### Results for crystals of space group Pnma that contain iodine: lattice parameter b, band gap and lattice parameter c

For 6 crystals of space group Pnma that contain iodine, the lattice parameter b, band gap and lattice parameter c come from calculations with r2SCAN+D3(BJ) in GPAW. The table collects them.

```
crystal,b (Å),band gap (eV),c (Å)
AsSI,3.861,1.550,10.04
SbSI,4.085,1.908,10.24
BiSI,4.175,2.118,10.38
SbSeI,4.140,1.644,10.51
BiSeI,4.230,1.849,10.69
BaI2,5.311,3.760,10.74
```

The band gap is largest for BaI2 (3.760 eV) and smallest for AsSI (1.550 eV). Crystals with a larger band gap mostly have a larger lattice parameter b as well. Compare SbSI with SbSeI. The band gap is 1.908 eV for SbSI and 1.644 eV for SbSeI. The lattice parameter b is 4.085 Å for SbSI and 4.140 Å for SbSeI, so it is smaller for the crystal with the larger band gap. Only one element differs along AsSI 1.550 eV, SbSI 1.908 eV, BiSI 2.118 eV, each time one row further down the group. Each step raises the band gap.